### The minimum optical phonon frequency and density of states near the Fermi level of crystals of space group P2_13

Using PBE in VASP 6.6.1, we obtain the minimum optical phonon frequency and density of states near the Fermi level of 8 crystals of space group P2_13. The table below lists the results. The mean atomic mass in the table is not a result of the calculations but follows from the formula.

| crystal | min. optical phonon at Γ (cm⁻¹) | DOS within 0.2 eV of the Fermi level (states/eV per atom) | mean atomic mass (u) |
|---|---|---|---|
| AlCo | 137.7 | 0.802 | 43 |
| MnSi | 207.9 | 0.613 | 42 |
| NiSi | 112.0 | 0.342 | 43 |
| PdSi | 65.5 | 0.331 | 67 |
| PtGe | 39.5 | 0.305 | 134 |
| AlAg | 54.8 | 0.246 | 67 |
| PtSi | 51.2 | 0.240 | 112 |
| AlPt | 91.5 | 0.180 | 111 |

Crystals with a higher minimum optical phonon frequency tend to have a lower mean atomic mass, though the relation is not strict. An exception is AlPt: its minimum optical phonon frequency of 91.5 cm⁻¹ is higher than that of AlAg (54.8 cm⁻¹), while its mean atomic mass of 111 u is higher than that of AlAg (67 u).

The minimum optical phonon frequency is highest for MnSi, at 207.9 cm⁻¹, and lowest for PtGe, at 39.5 cm⁻¹. The series NiSi 112.0 cm⁻¹, PdSi 65.5 cm⁻¹, PtSi 51.2 cm⁻¹ replaces one element by the next one down its group, and the minimum optical phonon frequency decreases at every step. Averaged over the 3 crystals that contain platinum, the minimum optical phonon frequency is 60.7 cm⁻¹, compared with 115.6 cm⁻¹ for the rest.